## Crystals of space group R-3m: birefringence, elastic constant C13, static permittivity and electronic permittivity

This section looks at 9 crystals of space group R-3m. For each of them, the birefringence, elastic constant C13, static permittivity and electronic permittivity were calculated with PBE, using VASP.

```
crystal    birefringence, extraordinary less ordinary index  C13 (GPa)  static relative permittivity  electronic relative permittivity
AlAuO2                                              −0.6148       91.9                          12.7                             8.167
AlCuO2                                              −0.3076       82.1                           9.6                             5.511
KLuS2                                               −0.2936       23.5                          12.5                             4.873
AlAgO2                                              −0.0877       60.5                          10.7                             5.799
NaAgCl2                                             −0.0604       24.5                          10.5                             3.357
KYF4                                                 0.0068       25.2                           9.2                             2.179
SrMgS2                                               0.0197       36.2                          14.7                             5.188
ScAl2InN4                                            0.0398       82.7                          31.8                             7.736
ZnSiN2                                               0.1883       87.1                          53.8                             6.892
```

AlAuO2 has the highest elastic constant C13 in the table (91.9 GPa), while the lowest elastic constant C13 belongs to KLuS2 (23.5 GPa). Crystals with a higher elastic constant C13 mostly have a higher electronic permittivity as well, although this is a tendency and not a strict rule.

KYF4 departs from this tendency: its elastic constant C13 is higher than that of KLuS2 (25.2 GPa against 23.5 GPa), yet its electronic permittivity is lower (2.179 against 4.873). The series AlCuO2 82.1 GPa, AlAgO2 60.5 GPa, AlAuO2 91.9 GPa changes only one element, which moves down a group of the periodic table. The elastic constant C13 does not change in a single direction along it.